# Densities of states near the Fermi level of crystals that contain hafnium

Below are calculated values of the densities of states near the Fermi level for 11 crystals that contain hafnium. The method throughout was LDA (VWN), run in FLEUR MaX-R8.1. Before these calculations, all structures were relaxed with PBEsol. Mean atomic masses are worked out from the formulae alone and are not part of the computed results.

| crystal | structure | mean atomic mass (u) | DOS within 0.2 eV of the Fermi level (states/eV per atom) |
|---|---|---|---|
| Hf2TiNb2C5 | I4mm | 65 | 0.283 |
| HfSb | CsCl type | 150 | 1.030 |
| Hf3PbB | Pm-3m | 151 | 0.559 |
| Hf2MnCo | P4/mmm | 118 | 0.574 |
| Zr3Hf | P-6m2 | 113 | 1.005 |
| Hf4TiN5 | C2/m | 83 | 0.352 |
| HfV | WC type | 115 | 1.541 |
| Hf2TiCN2 | I4mm | 74 | 0.320 |
| Hf4WC5 | R-3m | 96 | 0.212 |
| ZrHfNi6 | P-6m2 | 78 | 0.255 |
| HfInCu2 | Heusler | 105 | 0.321 |

The highest density of states near the Fermi level in the table belongs to HfV (1.541 states/eV per atom), and the lowest to Hf4WC5 (0.212 states/eV per atom). By and large, the density of states near the Fermi level rises with the mean atomic mass. Crystals whose mean atomic mass is higher tend to have a density of states near the Fermi level that is higher. Hf3PbB goes against this: its mean atomic mass is higher than that of HfV (151 u against 115 u), yet its density of states near the Fermi level is lower (0.559 states/eV per atom against 1.541 states/eV per atom). Likewise for Hf4WC5 and Hf2TiCN2, where Hf4WC5 has the higher mean atomic mass of the two at 96 u (against 74 u for Hf2TiCN2) but a density of states near the Fermi level of 0.212 states/eV per atom, which is lower than the 0.320 states/eV per atom found for Hf2TiCN2. Although the mean atomic mass of Zr3Hf (113 u) is close to that of HfV (115 u), the density of states near the Fermi level is quite different, 1.005 states/eV per atom for Zr3Hf and 1.541 states/eV per atom for HfV.